**A table of ionisation energy, mean nearest-neighbour distance and electron affinity for films that contain cobalt**

Using r2SCAN as implemented in VASP, we computed the ionisation energy, mean nearest-neighbour distance and electron affinity of 9 films that contain cobalt, and the table shows them side by side.

```json
[
  {"crystal": "Sr4CoCuN4(100)", "crystal structure": "C2/m", "film": "12.4 Å", "ionisation energy (eV)": 1.903, "mean nearest-neighbour distance (Å)": 2.0949, "electron affinity (eV)": 1.715},
  {"crystal": "Cs2ScCoBr6(10-10)", "crystal structure": "P-3m1", "film": "13.1 Å", "ionisation energy (eV)": 3.540, "mean nearest-neighbour distance (Å)": 2.8581, "electron affinity (eV)": 2.353},
  {"crystal": "ZrCoSb(110)", "crystal structure": "half-Heusler", "film": "4.3 Å", "ionisation energy (eV)": 3.892, "mean nearest-neighbour distance (Å)": 2.3930, "electron affinity (eV)": 3.619},
  {"crystal": "Na3In2CoO6(010)", "crystal structure": "C2/m", "film": "14.1 Å", "ionisation energy (eV)": 4.078, "mean nearest-neighbour distance (Å)": 2.0892, "electron affinity (eV)": 2.897},
  {"crystal": "TiCoBi(110)", "crystal structure": "half-Heusler", "film": "8.4 Å", "ionisation energy (eV)": 4.297, "mean nearest-neighbour distance (Å)": 2.4107, "electron affinity (eV)": 3.911},
  {"crystal": "TiCoSb(110)", "crystal structure": "half-Heusler", "film": "12.5 Å", "ionisation energy (eV)": 4.418, "mean nearest-neighbour distance (Å)": 2.4477, "electron affinity (eV)": 4.068},
  {"crystal": "VCoSi(110)", "crystal structure": "half-Heusler", "film": "9.5 Å", "ionisation energy (eV)": 4.453, "mean nearest-neighbour distance (Å)": 2.2675, "electron affinity (eV)": 4.422},
  {"crystal": "Ta2CoO6(001)", "crystal structure": "P4_2/mnm", "film": "9.0 Å", "ionisation energy (eV)": 6.021, "mean nearest-neighbour distance (Å)": 1.8815, "electron affinity (eV)": 5.025},
  {"crystal": "Rb2NaCoF6(110)", "crystal structure": "Fm-3m", "film": "6.1 Å", "ionisation energy (eV)": 6.268, "mean nearest-neighbour distance (Å)": 2.1139, "electron affinity (eV)": 5.242}
]
```

Across the table, electron affinities run from 1.715 eV for Sr4CoCuN4(100) to 5.242 eV for Rb2NaCoF6(110). A higher ionisation energy generally goes with a larger electron affinity here, although individual crystals may not follow it. Na3In2CoO6(010) and ZrCoSb(110) do not fit the pattern. The ionisation energy of Na3In2CoO6(010), 4.078 eV, is higher than that of ZrCoSb(110), 3.892 eV, but its electron affinity is smaller: 2.897 eV versus 3.619 eV.